Table of maximum shift of a host atom and outward shift of the neighbours for oxygen vacancies

The table below lists the maximum shift of a host atom and outward shift of the neighbours of 12 oxygen vacancies, all calculated with r2SCAN in VASP.

| crystal | crystal structure | defect | max. shift of a host atom (Å) | mean outward shift of neighbours (Å) |
|---|---|---|---|---|
| AgReO4 | I4_1/a | O vacancy, cell of 23 atoms | 1.44 | -0.02 |
| Ba3HfPb2O9 | P4/mmm | O vacancy (site 4 of 4), cell of 29 atoms | 0.58 | 0.15 |
| ZnAl2O4 | spinel | O vacancy, cell of 27 atoms | 0.45 | -0.09 |
| NbPbO3 | cubic perovskite | O vacancy, cell of 39 atoms | 0.33 | -0.07 |
| MgSb2O6 | P4_2/mnm | O vacancy (site 1 of 2), cell of 35 atoms | 0.23 | 0.00 |
| BaSr7Ti8O24 | Pm-3m | O vacancy (site 1 of 2), cell of 39 atoms | 0.19 | 0.08 |
| TaNb2VO8 | Cmm2 | O vacancy (site 4 of 4), cell of 23 atoms | 0.19 | 0.06 |
| NaLaW2O8 | I-4 | O vacancy (site 1 of 2), cell of 23 atoms | 0.18 | 0.04 |
| Zr2HfTiO8 | Cmm2 | O vacancy (site 2 of 4), cell of 23 atoms | 0.17 | -0.05 |
| Ba3ZnRu2O9 | P-3m1 | O vacancy (next to 2 Ru), cell of 29 atoms | 0.15 | 0.15 |
| MgZnO2 | P4/mmm | O vacancy (next to 2 Mg and 4 Zn), cell of 31 atoms | 0.15 | -0.06 |
| Mg2SiO4 | spinel | O vacancy, cell of 27 atoms | 0.09 | -0.09 |

The maximum shift of a host atom ranges from 0.09 Å for the O vacancy in Mg2SiO4 up to 1.44 Å for the O vacancy in AgReO4. Knowing the outward shift of the neighbours of a crystal here tells you little about its maximum shift of a host atom, since the two show no clear connection.